This table covers band gap and elastic constant C11 for 9 crystals of space group I4/mmm that contain antimony. The numbers come from calculations. They were run in VASP 6.6.1 with PBEsol. The mean atomic mass is known from the formula alone. The calculations do not produce it.

| crystal | band gap (eV) | C11 (GPa) | mean atomic mass (u) |
|---|---|---|---|
| K2SrSb2O7 | 0.494 | 241.5 | 43 |
| Sb2SeO2 | 0.000 | 178.1 | 71 |
| Ca4Sb2O | 0.801 | 110.8 | 60 |
| Mg2Sb | 0.000 | 82.5 | 57 |
| Ba4Sb2O | 0.501 | 79.3 | 116 |
| Ca2Sb | 0.000 | 66.6 | 67 |
| NaFe2Sb2 | 0.000 | 64.8 | 76 |
| Ba2Sb | 0.000 | 42.5 | 132 |
| Cs5Sr2Sb3 | 0.378 | 28.3 | 121 |

The top value of the elastic constant C11 belongs to K2SrSb2O7: 241.5 GPa. The bottom value belongs to Cs5Sr2Sb3: 28.3 GPa. The elastic constant C11 and the mean atomic mass tend to move in opposite directions. A higher elastic constant C11 usually comes with a lower mean atomic mass. Sb2SeO2 and Mg2Sb break this trend. Sb2SeO2 has the higher elastic constant C11 of the two, 178.1 GPa against 82.5 GPa. Yet its mean atomic mass is higher: 71 u against 57 u. Band gaps from PBEsol are usually smaller than measured ones.